I calculated the band gaps of 12 crystals that contain phosphorus with G0W0@LDA, using ABINIT 10.8.3, and put the results in the table below. I took the crystal structures from an earlier relaxation with PBE and did not relax them again. The average atomic mass is fixed by the formula, so it doesn't depend on the calculations.

| crystal | mean atomic mass (u) | band gap (eV) |
|---|---|---|
| Mg2PBr (P3m1) | 39.9 | 2.84 |
| LiMgP (P4/nmm) | 20.7 | 2.48 |
| AlGa2P3 (P3m1) | 43.2 | 2.27 |
| Al2AsP (P3m1) | 40.0 | 2.20 |
| BP (zinc blende) | 20.9 | 2.07 |
| BaMg2P2 (P-3m1) | 49.6 | 1.95 |
| BP (wurtzite) | 20.9 | 1.90 |
| GaInP2 (P-4m2) | 61.6 | 1.32 |
| AlB2SbP2 (P3m1) | 38.7 | 1.06 |
| GaInP2 (P3m1) | 61.6 | 1.04 |
| AlInAsP (P3m1) | 61.9 | 0.86 |
| OsP2 (Pnnm) | 84.1 | 0.59 |

- I see a tendency for a higher mean atomic mass to come with a smaller band gap, with a few entries that don't follow it.
- One case that doesn't fit is AlGa2P3 compared with BP (wurtzite). The mean atomic mass of AlGa2P3 is 43.2 u and that of BP (wurtzite) is 20.9 u, but the band gap of AlGa2P3 (2.27 eV) is larger than the 1.90 eV of BP (wurtzite).
- Mg2PBr has the largest band gap in the table at 2.84 eV, and OsP2 has the smallest band gap at 0.59 eV.